Using GPAW 26.7.0 with LDA, the densities of states near the Fermi level were calculated for 7 crystals with the cubic perovskite structure. The table shows the results. Structures were not relaxed with the method used here but earlier, with r2SCAN. One column is not a calculated result: the mean atomic mass, which is fixed by the formula.

```
crystal  DOS within 0.2 eV of the Fermi level (states/eV per atom)  mean atomic mass (u)
LaTiO3                                                        0.41                 46.95
SrRuO3                                                        0.83                 47.34
BaCuF3                                                        0.25                 51.57
NaHgBr3                                                       0.17                 92.66
KHgBr3                                                        0.18                 95.88
RbHgBr3                                                       0.18                105.15
TlHgBr3                                                       0.17                128.94
```

On the whole, the density of states near the Fermi level is lower where the mean atomic mass is higher. The tendency does not hold for RbHgBr3 and NaHgBr3: RbHgBr3 has the higher mean atomic mass, 105.15 u against 92.66 u, but a higher density of states near the Fermi level, 0.18 states/eV per atom against 0.17 states/eV per atom. LaTiO3 and SrRuO3 have nearly the same mean atomic mass (46.95 u and 47.34 u), but clearly different values of density of states near the Fermi level: 0.41 states/eV per atom and 0.83 states/eV per atom. A mean density of states near the Fermi level of 0.17 states/eV per atom is found for the 4 crystals that contain bromine, and one of 0.50 states/eV per atom for the others.